The following table gathers 14 crystals that contain titanium. For each of them, the Debye temperature and Poisson's ratio were obtained by calculation with MACE-MPA-0 in MACE 0.3.16.

```
crystal     structure  elastic Debye temperature (K)  Poisson's ratio
TiW2        CdI2 type                            343            0.331
Y2HfTiO7           Cm                            360            0.358
TiSiO4             P2                            374            0.123
Sc2TiFeO6        Amm2                            382            0.384
SrTi2SnO6        Amm2                            414            0.245
TiCrCo4         F-43m                            458            0.317
TiNbGe4          F222                            488            0.229
Ti2AlGa          Cmmm                            496            0.258
HfTiMo2CN3       P3m1                            519            0.342
Ti3NbO8          Cmmm                            546            0.373
Li8TiSnO8        Amm2                            563            0.278
ZrTiMoN3           Pm                            570            0.319
Ti2CrN3          C2/c                            731            0.277
Ti4AlN5          C2/m                            860            0.243
```

Of all the crystals in the table, Sc2TiFeO6 has the highest Poisson's ratio, 0.384, and TiSiO4 the lowest, 0.123. One looks in vain here for a clear link between the Debye temperature and the Poisson's ratio.